In the table below, 14 crystals that contain sulfur are listed together with their densities, which were calculated with PBE+D4 using VASP 6.6.1. The mean atomic mass is determined by the formula alone and does not come from the calculations.

```
crystal	structure	density (g/cm³)	mean atomic mass (u)
Li2S	antifluorite	1.70	15
BeS	zinc blende	2.42	21
CS2	Cmce	1.66	25
CaS	rock salt	2.64	36
ZnS	P6_3mc	4.15	49
ZrS2	CdI2 type	3.85	52
SnS2	CdI2 type	4.50	61
TaS2	CdI2 type	7.13	82
TaS2	P6_3/mmc	7.15	82
WS2	R3m	7.85	83
WS2	P6_3/mmc	7.83	83
BaS	rock salt	4.30	85
PbS	Cmcm	7.78	120
PbS	P1	7.58	120
```

For most entries, a higher density is accompanied by a higher mean atomic mass. This does not hold for TaS2 (P6_3/mmc) and BaS. The density of TaS2 (P6_3/mmc) is higher (7.15 g/cm³ against 4.30 g/cm³), but its mean atomic mass is lower (82 u against 85 u). Despite its heavier atoms, BaS is less dense than TaS2 (P6_3/mmc). Each atom of BaS occupies more room (32.7 Å³ against 19.0 Å³), and because density equals mean atomic mass over volume per atom, this accounts for the difference. The tendency is also not followed by WS2 (R3m) and PbS (P1). For WS2 (R3m), the density (7.85 g/cm³) is higher than for PbS (P1) (7.58 g/cm³), but the mean atomic mass (83 u) is lower than for PbS (P1) (120 u). Because density is the mean atomic mass divided by the volume per atom, the smaller density of PbS (P1) relative to WS2 (R3m) is explained by the room its atoms take up. Its volume per atom is 26.2 Å³, compared with 17.5 Å³ for WS2 (R3m), which more than offsets its heavier atoms. The highest density in the table is found for WS2 (R3m) (7.85 g/cm³), the lowest for CS2 (1.66 g/cm³).